# Electron affinity, ionisation energy and minimum direct gap of films with (010) faces

The table below lists the electron affinity, ionisation energy and minimum direct gap of 14 films with (010) faces, all calculated with PBEsol in GPAW 26.7.0.

```
crystal          crystal structure    film  electron affinity (eV)  ionisation energy (eV)  minimum direct gap (eV)
NaLiY2Se4(010)                C2/m   6.1 Å                     3.3                     4.4                      1.2
Ga5SbAs4(010)                 Imm2  10.2 Å                     4.3                     4.6                      0.6
Al6Sb3AsP2(010)                 Cm  18.6 Å                     4.4                     4.8                      0.9
GaIn3As4(010)                   Cm  10.6 Å                     4.2                     4.9                      0.7
MgCd3S4(010)                P2_1/m   7.6 Å                     4.7                     5.2                      0.5
Ga5AsP4(010)                    Cm   7.8 Å                     4.1                     5.3                      1.4
Cd3Te2Se(010)                 Imm2  13.5 Å                     4.2                     5.3                      1.1
Al5InAs3P3(010)                 Cm   6.0 Å                     5.1                     5.5                      0.4
Cd4Te2SeS(010)                  Cm   8.8 Å                     4.2                     5.5                      1.4
Sc2S3(010)                    C2/m  10.9 Å                     4.2                     5.5                      1.4
Ag2GeS3(010)                Cmc2_1   6.9 Å                     4.5                     5.7                      1.2
PbCO3(010)                    Pnma   5.2 Å                     2.9                     6.7                      3.8
YNbO4(010)                    C2/c   5.5 Å                     3.1                     7.1                      4.0
HfTiO4(010)                 P2_1/m   5.8 Å                     3.5                     7.6                      4.1
```

The electron affinity spans a range from 2.9 eV for PbCO3(010) up to 5.1 eV for Al5InAs3P3(010). The minimum direct gap tends to run against the electron affinity. Crystals whose electron affinity is larger mostly show a smaller minimum direct gap, though not in every case. The tendency does not hold for Ag2GeS3(010) and GaIn3As4(010). Here the crystal with the larger electron affinity, Ag2GeS3(010) (4.5 eV against 4.2 eV), has the larger minimum direct gap: 1.2 eV against 0.7 eV. Averaged over the 3 crystals that contain oxygen, the electron affinity comes to 3.2 eV, compared with 4.3 eV for the rest.